## Point defects in crystals that contain tellurium: change in volume per atom, distance to the site's neighbours and maximum atomic spin moment

Using the unnamed code with r2SCAN+D3(BJ), the change in volume per atom, distance to the site's neighbours and maximum atomic spin moment were calculated for 7 point defects in crystals that contain tellurium, and the results are collected in the table below.

| crystal | crystal structure | defect | change in volume (%) | mean distance to neighbours (Å) | max. spin moment of an atom (μB) |
|---|---|---|---|---|---|
| Te6Br2O11 | Cmcm | Al-doped, cell of 38 atoms | −0.757 | 1.78 | 0.11 |
| ZnTe | wurtzite | Hf-doped, cell of 36 atoms | 1.632 | 2.79 | 1.01 |
| WMoTe2Se2 | P3m1 | Sc-doped, cell of 24 atoms | 2.360 | 2.72 | 0.17 |
| WMoTe2S2 | Cm | Sb-doped, cell of 36 atoms | 2.562 | 2.78 | 0.25 |
| Ga2TeS2 | I4_1md | Sb-doped, cell of 40 atoms | −0.047 | 2.62 | 0.37 |
| Sb2Te2Se | R-3m | Mn-doped, cell of 35 atoms | −1.590 | 2.81 | 4.35 |
| VAg3Te4 | P-43m | Cd-doped, cell of 32 atoms | 1.435 | 2.76 | 1.09 |

When the crystals are compared, those with a larger distance to the site's neighbours usually also show a larger maximum atomic spin moment, though there may be exceptions. An exception is Hf-doped ZnTe: its distance to the site's neighbours is larger than that of Cd-doped VAg3Te4 (2.79 Å against 2.76 Å), yet its maximum atomic spin moment is smaller (1.01 μB against 1.09 μB). With 2.79 Å and 2.81 Å, Hf-doped ZnTe and Mn-doped Sb2Te2Se are very close in distance to the site's neighbours. Their maximum atomic spin moment, however, is 1.01 μB for Hf-doped ZnTe and 4.35 μB for Mn-doped Sb2Te2Se. The largest distance to the site's neighbours is found for Mn-doped Sb2Te2Se and the smallest for Al-doped Te6Br2O11, with values of 2.81 Å and 1.78 Å.